## Band gap and effective electron mass of crystals of four elements

For this exercise we take 20 crystals of four elements and tabulate their band gap and effective electron mass, values that were calculated with BLYP using VASP. Before these calculations, the structures were relaxed with PBEsol, a different method.

| crystal | structure | band gap (eV) | electron mass (mₑ) |
|---|---|---|---|
| MnZn3Te3Se | Amm2 | 0.427 | 1.23 |
| HfTi2SiO8 | Pm | 1.772 | 1.15 |
| SrCaZr2O6 | Amm2 | 3.673 | 0.88 |
| NaAuRe2O8 | I-4 | 1.254 | 0.75 |
| BaSrTi2O6 | Fm-3m | 1.820 | 0.59 |
| ScBAsP | R3m | 0.457 | 0.56 |
| BaSrZr2O6 | Amm2 | 3.409 | 0.55 |
| La2CuAgSe4 | Pma2 | 1.118 | 0.40 |
| ScZn2Al3O8 | R-3m | 3.847 | 0.38 |
| YZnGaO4 | R3m | 2.502 | 0.37 |
| YSc5InN7 | Cm | 0.534 | 0.34 |
| Zn2Al3GaO8 | R-3m | 3.820 | 0.34 |
| Zn2Al3InO8 | R-3m | 3.018 | 0.32 |
| LiGaSeS | Pmn2_1 | 0.745 | 0.28 |
| NaLiGa2Se4 | C222_1 | 1.940 | 0.27 |
| Si3Ge3SnC | Cm | 0.333 | 0.27 |
| SiGe2SnO8 | Pm | 1.856 | 0.27 |
| SiGeSn2O8 | P2/m | 1.619 | 0.25 |
| AlInCdO4 | R3m | 1.220 | 0.25 |
| NaLiIn2Se4 | C222_1 | 1.512 | 0.24 |

Sorting the crystals by effective electron mass leaves the band gap scattered, so within this table the two are not clearly related.